### Computed Fermi velocity, maximum atomic spin moment and density of states near the Fermi level for a set of crystals that contain tellurium

This section collects the Fermi velocity, maximum atomic spin moment and density of states near the Fermi level of 8 crystals that contain tellurium. Every value was obtained from r2SCAN calculations carried out in VASP. Structural relaxation had been carried out with PBEsol before the properties were calculated.

```
crystal	structure	mean Fermi velocity (×10⁵ m/s)	max. spin moment of an atom (μB)	DOS within 0.2 eV of the Fermi level (states/eV per atom)
Fe2TeSe	P-6m2	3.435	2.42	0.8
CrCdTe2	R3m	3.827	3.80	0.5
CrCoTeSe	P3m1	3.921	3.51	0.2
CrCdTeS	P3m1	3.765	3.62	0.4
CrTe	NiAs type	4.200	3.83	0.4
CeTe	rock salt	0.969	0.94	3.8
Cr2SbTe	P-6m2	4.806	3.54	0.3
CdCoTe2	R3m	2.699	2.13	0.5
```

The density of states near the Fermi level and the Fermi velocity broadly move in opposite directions. Where the density of states near the Fermi level is higher, the Fermi velocity is usually lower. The trend does not hold for every pair. For Fe2TeSe the density of states near the Fermi level is 0.8 states/eV per atom, higher than the 0.5 states/eV per atom of CdCoTe2, but the Fermi velocity of Fe2TeSe is 3.435 ×10⁵ m/s, which is higher than the 2.699 ×10⁵ m/s found for CdCoTe2. Taking the 5 crystals that contain chromium as one group, their mean density of states near the Fermi level comes to 0.4 states/eV per atom, against 1.7 states/eV per atom for all other crystals in the table. The two ends of the range in density of states near the Fermi level are marked by CeTe, with 3.8 states/eV per atom, and by CrCoTeSe, with 0.2 states/eV per atom.